# Results on volume per atom and density for crystals that contain gallium

Calculations with SIESTA at the vdW-DF-C09 level have now been completed for 15 crystals that contain gallium, and the table gives their volume per atom and density. The column of mean atomic masses follows from each formula and needs no calculation.

| crystal | structure | mean atomic mass (u) | volume per atom (Å³) | density (g/cm³) |
|---|---|---|---|---|
| Mg10GaBi | C2 | 43 | 22.7 | 3.181 |
| GaBP2 | P3m1 | 36 | 16.0 | 3.695 |
| Ga2InP3 | R3 | 58 | 22.4 | 4.287 |
| Al2GaInN4 | Pmm2 | 37 | 12.6 | 4.862 |
| AlGaCu2Se4 | I-4 | 67 | 22.1 | 5.058 |
| GaIn4As3P2 | R3m | 82 | 26.7 | 5.079 |
| Ga5SbAs4 | R3m | 77 | 24.6 | 5.207 |
| AlGaIn2Sb4 | R3m | 102 | 32.4 | 5.213 |
| GaTe | P6_3mc | 99 | 30.4 | 5.391 |
| GaIn4Sb5 | I-4 | 114 | 34.0 | 5.551 |
| AlGa5N6 | Cm | 38 | 11.4 | 5.562 |
| GaSb3Te2SeS3 | Cm | 87 | 25.7 | 5.588 |
| GaBSbN | R3m | 54 | 15.4 | 5.842 |
| Ga4N | Pm-3m | 59 | 16.5 | 5.884 |
| Ga4Ni3 | C2/m | 65 | 14.3 | 7.559 |

With some exceptions, the crystals whose volume per atom is larger also show a higher mean atomic mass. For Mg10GaBi and Ga4Ni3, things go the other way: Mg10GaBi leads in volume per atom with 22.7 Å³ against 14.3 Å³, but its mean atomic mass is lower, at 43 u compared with 65 u. GaBP2 and AlGa5N6 also go against the tendency. Although the volume per atom of GaBP2 is larger (16.0 Å³ against 11.4 Å³), its mean atomic mass of 36 u is lower than the 38 u found for AlGa5N6. Among these crystals, GaIn4Sb5 has the largest volume per atom (34.0 Å³) and AlGa5N6 the smallest (11.4 Å³). Taking the 4 crystals that contain nitrogen separately, their mean volume per atom is 14.0 Å³, and that of the others 24.7 Å³.